# Calculated minimum direct gaps of crystals that contain gallium

The table below lists the minimum direct gaps of 18 crystals that contain gallium, as calculated with mBJ in VASP 6.6.1. All calculations start from geometries that had been relaxed with PBE. The mean atomic mass given in the table is derived from the composition rather than from the calculations.

```
crystal       structure  minimum direct gap (eV)  mean atomic mass (u)
Ga3AlN4              Cm                    3.370                 36.52
AlGaIn2Se6           Cm                    1.351                 80.02
Sc3GaO6              R3                    5.648                 30.06
GaIn2BiS6            R3                    2.163                 70.07
Al2Ga3Sb2As3      I-4m2                    0.975                 73.14
InGaZnO4            R3m                    2.767                 44.85
GaIn3As4          P-43m                    0.464                 89.23
AlGaO3               Cm                    5.144                 28.94
AlGa2InSb4           Pm                    0.342                 96.04
NbGaSn2O6        P4/mmm                    1.279                 49.60
Al3GaS6              R3                    3.058                 34.30
AlGaInN3             Cm                    2.252                 42.26
Al2GaN3           P-3m1                    3.996                 27.62
GaIn5As6             Pm                    0.348                 91.11
GaIn3O6              R3                    3.188                 51.02
Ga2InN3            P3m1                    1.415                 49.38
Ga2TeS             Ima2                    0.319                 74.78
Al3GaSb4            R3m                    1.079                 79.71
```

A larger minimum direct gap is usually accompanied by a lower mean atomic mass in this table. Not every crystal fits. AlGaIn2Se6 has a larger minimum direct gap than Al2Ga3Sb2As3 (1.351 eV against 0.975 eV), but a higher mean atomic mass (80.02 u against 73.14 u).